The table lists the volume per atom, density and formation energy of 14 crystals that contain zirconium, calculated with MACE-MPA-0 in MACE 0.3.16. Mean atomic mass is derived from the formula, not from the calculations.

\begin{tabular}{lrrrrr}
\hline
crystal & structure & volume per atom (Å³) & density (g/cm³) & formation energy (eV/atom) & mean atomic mass (u) \\
\hline
ZrCu & Cm & 17.79 & 7.22 & -0.14 & 77.39 \\
ZrGeTe4 & Cmc2\_1 & 33.15 & 5.63 & -0.55 & 112.38 \\
ZrPtSn2Se8 & C2/m & 27.14 & 5.89 & -0.56 & 96.29 \\
ZrCo3Ni3Si6 & Cmm2 & 12.10 & 6.47 & -0.58 & 47.12 \\
Zr2HfTiSe8 & Pmm2 & 22.72 & 6.34 & -0.95 & 86.71 \\
YZrPt2 & Amm2 & 20.91 & 11.32 & -1.13 & 142.57 \\
ZrHfMoN3 & P3m1 & 11.39 & 9.91 & -1.21 & 67.95 \\
ZrV2N3 & I4/mmm & 10.23 & 6.36 & -1.23 & 39.19 \\
ZrS & rock salt & 17.95 & 5.70 & -1.35 & 61.64 \\
ZrNbSiO6 & P3m1 & 10.06 & 5.65 & -2.55 & 34.25 \\
ZrSiO4 & P2\_1/c & 10.37 & 4.89 & -3.01 & 30.55 \\
Zr3SiO8 & P2/m & 11.97 & 4.97 & -3.20 & 35.81 \\
ZrHfTi2O8 & Imm2 & 11.84 & 5.77 & -3.36 & 41.12 \\
Ca2ZrHfO6 & R3m & 14.42 & 5.14 & -3.37 & 44.59 \\
\hline
\end{tabular}

As a rule, the mean atomic mass is higher for the crystals whose formation energy is higher. Compare ZrCu and YZrPt2. The formation energy is -0.14 eV/atom for ZrCu and -1.13 eV/atom for YZrPt2, and the mean atomic mass is 77.39 u for ZrCu and 142.57 u for YZrPt2. The crystal with the higher formation energy thus has the lower mean atomic mass, against the tendency. The 5 crystals that contain oxygen have a mean formation energy of -3.10 eV/atom. The others average -0.86 eV/atom.